We start with 6 crystals of space group R32 that contain fluorine. Their effective electron mass, lattice parameter c and minimum direct gap were calculated with PBE in VASP, and the table shows the results. Unlike the other columns, the mean atomic mass needs no calculation of this kind, since it is fixed by the formula.

```
crystal     mean atomic mass (u)  electron mass (mₑ)   c (Å)  minimum direct gap (eV)
KBe2BO3F2                     17                 0.6  19.493                    6.044
RbBe2BO3F2                    22                 0.6  20.518                    5.947
RbZn2BO3F2                    35                 0.5  22.400                    3.863
RbMg2BO3F2                    26                 0.6  22.841                    4.811
RbCd2BO3F2                    45                 0.6  24.617                    2.979
RbHg2BO3F2                    65                 0.5  25.082                    1.704
```

The lattice parameter c ranges from 19.493 Å for KBe2BO3F2 up to 25.082 Å for RbHg2BO3F2. The minimum direct gap runs against the lattice parameter c here. In most pairs of crystals, the one with the larger lattice parameter c has the smaller minimum direct gap. Look at RbMg2BO3F2 and RbZn2BO3F2 to see that the rule is not strict: RbMg2BO3F2 has a larger lattice parameter c (22.841 Å against 22.400 Å), but a larger minimum direct gap (4.811 eV against 3.863 eV). For RbZn2BO3F2 22.400 Å, RbCd2BO3F2 24.617 Å, RbHg2BO3F2 25.082 Å, where one element is replaced by the next one down the same group, the lattice parameter c goes up at each step.